The table lists the volume per atom, band gap and density of 16 crystals that contain sulfur, all calculated with vdW-DF3-opt2 in Quantum ESPRESSO.

```
crystal     structure  volume per atom (Å³)  band gap (eV)  density (g/cm³)
SO2              Aea2                16.999           2.46              2.1
WS2          P6_3/mmc                17.862           0.92              7.7
TiS2           rutile                19.306           0.00              3.2
Nb2PdSe2S4       C2/m                19.984           0.00              5.3
Zn4SeS3         P-43m                20.333           1.67              4.5
Zn2GaAgS4       I-42m                20.511           1.33              4.4
MgCu2SnS4         I-4                20.682           0.23              4.0
MgZnS2          P-4m2                21.097           2.49              3.0
Zn2SeS          P-4m2                21.134           1.42              4.7
Zn4Se3S         P-43m                21.960           1.25              5.0
Li2Ga2TeS3         C2                22.040           2.36              3.6
Mg2GaAgS4       I-42m                22.099           1.99              3.3
ZrSeS              P1                23.762           0.41              4.7
KGaS2           I-42d                24.637           2.37              2.9
Hf2TeSe2S        P3m1                25.224           0.00              7.4
SnTeS          P4_2mc                30.448           0.00              5.1
```

The highest density belongs to WS2, at 7.7 g/cm³, and the lowest density to SO2, at 2.1 g/cm³. A higher density usually comes with a smaller band gap here, with some exceptions. Take Zn2SeS and TiS2: the density is higher for Zn2SeS (4.7 g/cm³ against 3.2 g/cm³), but the band gap is larger (1.42 eV against 0.00 eV). Compare Zn4Se3S and SnTeS: the density is almost equal (5.0 g/cm³ against 5.1 g/cm³), the band gap is not (1.25 eV against 0.00 eV). For the 6 crystals that contain selenium, the mean density comes to 5.3 g/cm³. The others average 3.9 g/cm³.

These results do not settle whether every crystal here can be made. Some of them are only known on paper.